This section reports the formation energy, density and volume per atom of 18 crystals of three elements. The values were calculated with SevenNet, using SevenNet-l3i5. Mean atomic masses were derived from the formulas and are not outputs of the calculations.

| crystal | structure | mean atomic mass (u) | formation energy (eV/atom) | density (g/cm³) | volume per atom (Å³) |
|---|---|---|---|---|---|
| ScAl5N6 | R3 | 22 | −1.463 | 3.26 | 11.19 |
| ZrTiH2 | Pm | 35 | −0.405 | 5.02 | 11.67 |
| CrCo2Ge | Heusler | 61 | −0.157 | 8.53 | 11.80 |
| Ti3Co8Mo | R3m | 59 | −0.293 | 8.06 | 12.21 |
| Zn3MoN4 | Pmn2_1 | 44 | −0.227 | 5.77 | 12.53 |
| GeSnN2 | R-3m | 55 | 0.540 | 7.05 | 12.92 |
| Y3GaO6 | R3 | 43 | −3.031 | 5.31 | 13.54 |
| SiPb2O4 | I4/mmm | 72 | −1.636 | 8.76 | 13.72 |
| Al3NiCu | P3m1 | 41 | −0.433 | 4.70 | 14.35 |
| NbSb2O6 | Pbca | 48 | −1.714 | 5.53 | 14.43 |
| TiCu2Au | F-43m | 93 | −0.211 | 10.52 | 14.67 |
| Sr2ZrO4 | Pbam | 47 | −3.072 | 5.08 | 15.43 |
| YTi3N | Pm-3m | 49 | −0.595 | 4.98 | 16.44 |
| Sc2CdO4 | I-4 | 38 | −2.589 | 3.60 | 17.54 |
| Zr3HfS8 | P-4m2 | 59 | −1.330 | 4.63 | 21.18 |
| MnNiBi2 | P-3m1 | 133 | 0.072 | 10.21 | 21.62 |
| Cd5Se4S | R3m | 91 | −0.630 | 5.18 | 29.16 |
| HgZnTe2 | R3m | 130 | −0.307 | 6.54 | 33.10 |

- The densities roughly follow the mean atomic masses, with the higher densities found mostly among the crystals of higher mean atomic mass.
- This does not hold for Zr3HfS8 compared with Y3GaO6. With a higher mean atomic mass, 59 u versus 43 u, Zr3HfS8 nonetheless has a lower density, 4.63 g/cm³ versus 5.31 g/cm³.
- Although the atoms of Zr3HfS8 are heavier, it is the less dense of the two, because they take up more room: 21.18 Å³ per atom against 13.54 Å³ for Y3GaO6.